We ran vdW-DF calculations in SIESTA on 10 crystals that contain oxygen, and what you see in the table are the resulting effective hole mass and minimum direct gap. One thing to keep in mind: the structures were relaxed beforehand with a different method, PBEsol. The mean atomic mass is set by the formula alone, and the calculations don't enter into it.

| crystal | structure | hole mass (mₑ) | minimum direct gap (eV) | mean atomic mass (u) |
|---|---|---|---|---|
| NbPb2BiO6 | Amm2 | 0.6 | 1.880 | 81.23 |
| YNbPb2O6 | Amm2 | 0.7 | 3.244 | 69.22 |
| ScNbPb2O6 | Amm2 | 0.6 | 2.769 | 64.83 |
| BaSrZr2O6 | Fm-3m | 1.3 | 3.318 | 50.34 |
| MgZnSn2O4 | Pm | 0.7 | 1.844 | 48.89 |
| BaAl2SnO6 | R32 | 1.1 | 0.424 | 40.60 |
| Li2TaNbO6 | R3 | 2.1 | 3.519 | 38.37 |
| YAl2Ga5O12 | R3 | 3.4 | 3.420 | 34.17 |
| ScAl2Ga5O12 | R3 | 2.3 | 3.716 | 31.98 |
| Si3SnO8 | P2/m | 1.4 | 3.015 | 27.58 |

There's a tendency here in the other direction. Where the mean atomic mass is higher, the effective hole mass is usually smaller. If you compare YAl2Ga5O12 with Si3SnO8, it goes against the trend. YAl2Ga5O12 has the higher mean atomic mass (34.17 u against 27.58 u), and still its effective hole mass (3.4 mₑ) is larger than that of Si3SnO8 (1.4 mₑ). For the effective hole mass, the 3 crystals that contain aluminium give a mean of 2.3 mₑ, and all the others a mean of 1.1 mₑ.